**Table of calculated volume per atom and transverse speed of sound for crystals of space group Fm-3m**

Calculations with PET-OMat-S in UPET were carried out for 10 crystals of space group Fm-3m. The table gives the resulting volume per atom and transverse speed of sound.

```
crystal,volume per atom (Å³),transverse speed of sound (km/s)
La2AlFeO6,11.2,4.0
Ba2TiSnO6,13.9,3.7
La2FeCoO6,11.6,3.7
K2SiF6,15.6,1.8
AgPt7,15.7,1.7
Rb2SiF6,17.7,1.5
Cs2AgSbBr6,36.8,1.3
Cs2SiF6,20.6,1.3
Au7Pt,17.6,0.9
Au7Pd,17.6,0.9
```

There is a general tendency for the volume per atom to be smaller in crystals with a higher transverse speed of sound. Not every pair follows the trend, however. Cs2AgSbBr6 has a higher transverse speed of sound than Au7Pt, with 1.3 km/s compared with 0.9 km/s, but its volume per atom of 36.8 Å³ is larger than the 17.6 Å³ of Au7Pt. The sequence K2SiF6 1.8 km/s, Rb2SiF6 1.5 km/s, Cs2SiF6 1.3 km/s replaces one element by the next heavier member of its group, and the transverse speed of sound decreases at every step.